Calculated volume per atom and density of crystals of two elements

Calculated values of volume per atom and density for 11 crystals of two elements are collected in the table. All calculations used PBE+D3(BJ)-ATM and were run in the unnamed plane-wave code.

```
crystal,volume per atom (Å³),density (g/cm³)
AlAu2 (I4/mmm),16.33,14.268
YbO (rock salt),13.61,11.536
PtTe2 (CdI2 type),24.40,10.216
LiAg3 (P6_3/mmc),16.26,8.441
NbAs (WC type),17.16,8.118
NbP (I4_1md),15.56,6.612
TiN (rock salt),9.36,5.491
AlSb (zinc blende),29.14,4.237
SiC (I-4m2),10.53,3.162
SiO2 (P3_121),12.67,2.624
KCl (rock salt),30.89,2.003
```

At the top of the volume per atom scale stands KCl with 30.89 Å³, at the bottom TiN with 9.36 Å³. Ranked by density, the crystals show no orderly sequence in volume per atom. In g/cm³, the density is 1.6605 times the mean atomic mass in u divided by the volume per atom in Å³.